I ran PBE calculations in SIESTA for 12 crystals that contain niobium, and the table gives the density, mean nearest-neighbour distance and formation energy that came out of them. The column for mean atomic mass needs no calculation. It follows from the formula of each crystal.

| crystal | structure | density (g/cm³) | mean nearest-neighbour distance (Å) | formation energy (eV/atom) | mean atomic mass (u) |
|---|---|---|---|---|---|
| Li2TaNbO6 | C2 | 5.1 | 1.99 | −2.6338 | 38 |
| TiTa2NbO8 | Imm2 | 7.4 | 2.01 | −2.8362 | 53 |
| YNbO4 | Cmmm | 5.0 | 2.04 | −3.1521 | 41 |
| KNbO3 | Amm2 | 4.5 | 2.09 | −2.6201 | 36 |
| NbVN2 | Pmm2 | 7.2 | 2.14 | −1.3152 | 43 |
| Hf2Ta2NbCN4 | Cm | 12.8 | 2.19 | −1.3333 | 88 |
| TaNbCN | P4/mmm | 11.3 | 2.22 | −0.8969 | 75 |
| NbCu5 | R-3c | 8.7 | 2.57 | 0.1423 | 68 |
| ScNbFe2Mo2 | Imm2 | 7.9 | 2.64 | −0.0061 | 74 |
| TiNbRe2 | C2/m | 13.4 | 2.71 | −0.2662 | 128 |
| Nb6BiSb | Pm-3 | 9.6 | 2.73 | −0.0966 | 111 |
| Zr7Nb2 | P-6m2 | 6.9 | 2.94 | 0.0782 | 92 |

Of all the crystals here, TiNbRe2 has the highest density (13.4 g/cm³), while KNbO3 has the lowest (4.5 g/cm³). On the whole, the density is higher where the mean atomic mass is higher, though not in every case.

The tendency does not hold for Zr7Nb2 and NbCu5. The mean atomic mass of Zr7Nb2 is 92 u and that of NbCu5 is 68 u, but the density of Zr7Nb2, 6.9 g/cm³, is lower than the 8.7 g/cm³ of NbCu5. Zr7Nb2 is the less dense of the two although its atoms are heavier. The reason is that they take up more room, 22.09 Å³ per atom against 13.05 Å³ for NbCu5.